Below you'll find the band gaps of 13 crystals of space group C2/c. Everything was calculated in GPAW at the r2SCAN level. The mean atomic mass is fixed by the formula alone and isn't an output of the calculations.

```
crystal,mean atomic mass (u),band gap (eV)
Ta3NbN4,86,0.000
NiSi,43,0.000
V2O5,26,1.577
SrC2,37,2.535
Al2Si2O7,20,6.156
Cd2P3I,74,1.402
CaC2,21,2.311
BaN2,55,0.000
K2CO3,23,4.652
KFeSe2,63,1.094
MgC2,16,3.318
ZrTi2N3,38,0.000
ZnSi2SnO6,34,3.610
```

Band gap and mean atomic mass mostly pull in opposite directions in this table. Cd2P3I and ZrTi2N3 don't follow the trend. The band gap of Cd2P3I is 1.402 eV, that of ZrTi2N3 0.000 eV, yet Cd2P3I has the higher mean atomic mass: 74 u against 38 u. Likewise, for ZnSi2SnO6 and CaC2 the band gap is larger for ZnSi2SnO6 (3.610 eV vs. 2.311 eV), while the mean atomic mass of ZnSi2SnO6 is higher, 34 u against 21 u.